## Minimum optical phonon frequency, Young's modulus and transverse speed of sound of crystals of space group Cc

This table covers 7 crystals of space group Cc and gives minimum optical phonon frequency, Young's modulus and transverse speed of sound for each. The values come from PBEsol calculations run in the unnamed code.

| crystal | min. optical phonon at Γ (cm⁻¹) | Young's modulus (GPa) | transverse speed of sound (km/s) |
|---|---|---|---|
| HfSiN2O | 108.8 | 138.18 | 3.1 |
| ZrSiN2O | 117.8 | 127.25 | 3.7 |
| TiSiN2O | 142.8 | 117.06 | 4.0 |
| CuGe2As3 | 53.3 | 90.89 | 2.5 |
| BeCd2Se3 | 41.4 | 61.82 | 2.1 |
| CdPbAsP | 40.3 | 56.92 | 1.8 |
| MgAg2SnTe3S | 22.2 | 35.11 | 1.5 |

No crystal in the table exceeds TiSiN2O in minimum optical phonon frequency, at 142.8 cm⁻¹. None falls below MgAg2SnTe3S, at 22.2 cm⁻¹. Rank the crystals by transverse speed of sound, then by minimum optical phonon frequency. The two rankings are identical. Averaged over the 3 crystals that contain silicon, the minimum optical phonon frequency is 123.1 cm⁻¹. Over all other crystals it is 39.3 cm⁻¹. Replacing one element by the next in its group gives TiSiN2O 142.8 cm⁻¹, ZrSiN2O 117.8 cm⁻¹, HfSiN2O 108.8 cm⁻¹. The minimum optical phonon frequency decreases each time.